The 6 point defects in crystals that contain silicon in the table are listed with their gap between filled and empty levels and maximum atomic spin moment. These were obtained from calculations with r2SCAN in VASP.

```
crystal     crystal structure                             defect  gap between filled and empty levels (eV)  max. spin moment of an atom (μB)
TiSiC2                   P3m1         Sb-doped, cell of 32 atoms                                     0.000                             0.105
Si3GeO8                    C2         Ga-doped, cell of 48 atoms                                     0.000                             0.182
ScInSi2O7                  C2  In interstitial, cell of 34 atoms                                     0.655                             0.183
Si3Ge2SnN8                 Pm         Al-doped, cell of 28 atoms                                     0.000                             0.239
BaSi6N8                  Imm2                            6.25% C                                     1.053                             0.334
SiGeO4                     Cm                              25% B                                     0.679                             0.405
```

In most cases, a crystal whose maximum atomic spin moment is larger also has a larger gap between filled and empty levels. Al-doped Si3Ge2SnN8 and the In interstitial in ScInSi2O7 run against this tendency. Al-doped Si3Ge2SnN8 has the larger maximum atomic spin moment, 0.239 μB against 0.183 μB, but its gap between filled and empty levels, 0.000 eV, is smaller than the 0.655 eV of the In interstitial in ScInSi2O7. The maximum atomic spin moment is almost equal for Ga-doped Si3GeO8 and the In interstitial in ScInSi2O7, at 0.182 μB and 0.183 μB. Their gap between filled and empty levels differs clearly: 0.000 eV against 0.655 eV.